A table of formation energies for crystals that contain palladium

Below you will find 7 crystals that contain palladium. Their formation energies were calculated with PBEsol, and Quantum ESPRESSO 7.5 was the program used. Only the mean atomic mass is not calculated here. It is simply derived from the formula of each crystal. Calculations of this kind do not tell us whether all of these crystals can be made, and some of them exist only on paper.

\begin{tabular}{lrr}
\hline
crystal & mean atomic mass (u) & formation energy (eV/atom) \\
\hline
Cs2Pd3Se4 (Fmmm) & 100 & -0.74 \\
Ni3Pd3SiGe2 (Pm) & 74 & -0.51 \\
NiPdSi2 (Pm) & 55 & -0.57 \\
MnNi2Pd3Ge3 (Amm2) & 79 & -0.34 \\
Ag3Au2Pd3 (P4mm) & 130 & -0.08 \\
PdPtP (P-62m) & 111 & -0.40 \\
Fe2Ni2PdPt3 (Cmmm) & 115 & -0.17 \\
\hline
\end{tabular}

A quick scan shows that the formation energy ranges from -0.74 eV/atom for Cs2Pd3Se4 up to -0.08 eV/atom for Ag3Au2Pd3. One trend stands out: when the formation energy is higher, the mean atomic mass is in most cases higher too. Not every pair follows it. Compare Ni3Pd3SiGe2 and Cs2Pd3Se4: the formation energy of Ni3Pd3SiGe2 is -0.51 eV/atom, that of Cs2Pd3Se4 is -0.74 eV/atom, but for the mean atomic mass we find 74 u for Ni3Pd3SiGe2 and 100 u for Cs2Pd3Se4, so the mean atomic mass of Ni3Pd3SiGe2 is lower.